## Comparing crystals with the bcc structure by density and volume per atom

This page gives calculated density and volume per atom for 10 crystals with the bcc structure. The calculations were done in the unnamed code at the RPBE level.

| crystal | density (g/cm³) | volume per atom (Å³) |
|---|---|---|
| Mg | 1.70 | 23.69 |
| Cr | 7.32 | 11.80 |
| Ni | 8.66 | 11.25 |
| C | 2.92 | 6.83 |
| Li | 0.55 | 21.05 |
| La | 5.78 | 39.92 |
| B | 2.87 | 6.25 |
| Mn | 8.17 | 11.17 |
| Cu | 8.48 | 12.45 |
| Rh | 11.55 | 14.79 |

We see no clear connection between the volume per atom and the density here. Density is the mean atomic mass divided by the volume per atom. With the mass in u and the volume in Å³, multiplying by 1.6605 gives g/cm³.